**Crystals of space group Pnma: volume per atom, density and effective electron mass**

The values in the following table are volume per atom, density and effective electron mass for 7 crystals of space group Pnma, all computed with PBE+D3(BJ) in GPAW.

| crystal | volume per atom (Å³) | density (g/cm³) | electron mass (mₑ) |
|---|---|---|---|
| Sb2Te3 | 31.434 | 6.62 | 0.2 |
| SbSI | 28.767 | 5.40 | 0.3 |
| Bi2Se3 | 27.405 | 7.94 | 0.3 |
| BiSBr | 26.774 | 6.63 | 0.4 |
| BiSCl | 25.176 | 6.08 | 0.8 |
| HgO | 16.827 | 10.69 | 1.2 |
| GeF2 | 16.413 | 3.73 | 1.0 |

The largest volume per atom in the table belongs to Sb2Te3 (31.434 Å³), the smallest to GeF2 (16.413 Å³). In most pairs of crystals, the one with the larger effective electron mass has the smaller volume per atom. The tendency does not hold for HgO and GeF2. Although HgO has the larger effective electron mass, 1.2 mₑ compared with 1.0 mₑ, its volume per atom of 16.827 Å³ is larger than the 16.413 Å³ of GeF2.